Results for crystals of two elements: density and volume per atom

Using GPAW 26.7.0 at the PBEsol+D3 level, the density and volume per atom were computed for 16 crystals of two elements, and the table below reports them. The mean atomic mass is taken from the chemical formula and does not depend on the calculations.

```
crystal              density (g/cm³)  mean atomic mass (u)  volume per atom (Å³)
BP (zinc blende)                3.04                    21                  11.4
Ti3Al (Fm-3m)                   4.54                    43                  15.6
ZrC (NiAs type)                 6.87                    52                  12.5
Mn3Si (Fm-3m)                   7.50                    48                  10.7
TlI (CsCl type)                 7.83                   166                  35.1
TiAg (P4/nmm)                   8.10                    78                  16.0
PtS2 (CdI2 type)                8.88                    86                  16.2
Fe3Ge (Fm-3m)                   9.02                    60                  11.1
Ni3Ge (Cu3Au type)              9.61                    62                  10.7
NbCo2 (cubic Laves)             9.83                    70                  11.9
WSi2 (I4/mmm)                  10.08                    80                  13.2
HgTe (Cmcm)                    10.48                   164                  26.0
AlPt (CsCl type)               13.17                   111                  14.0
Ni3Pt (Cu3Au type)             13.42                    93                  11.5
MnPt3 (Cu3Au type)             18.78                   160                  14.2
NiPt3 (Cu3Au type)             19.54                   161                  13.7
```

Across the table, crystals with a higher density mostly have a higher mean atomic mass as well, although the link is not strict. Not every pair fits the tendency. The density of WSi2 (10.08 g/cm³) is higher than that of TlI (7.83 g/cm³), but the mean atomic mass of WSi2, 80 u, is lower than the 166 u found for TlI. That TlI is less dense than WSi2 while having the heavier atoms is explained entirely by the space per atom. In TlI it is 35.1 Å³, in WSi2 it is 13.2 Å³, and density is the mean atomic mass over the volume per atom. The comparison of NbCo2 with PtS2 gives another exception. Although the density of NbCo2 is higher at 9.83 g/cm³, against 8.88 g/cm³ for PtS2, its mean atomic mass of 70 u is lower than the 86 u found for PtS2. Density is the mean atomic mass divided by the volume per atom, so a crystal with heavier atoms can still be less dense if each atom has enough room. This is the case for PtS2: its volume per atom is 16.2 Å³, while that of NbCo2 is 11.9 Å³. For the 5 entries that contain platinum, the density averages 14.76 g/cm³, compared with 7.90 g/cm³ for all other entries. The highest density in this set belongs to NiPt3 (19.54 g/cm³), and the lowest density belongs to BP (3.04 g/cm³).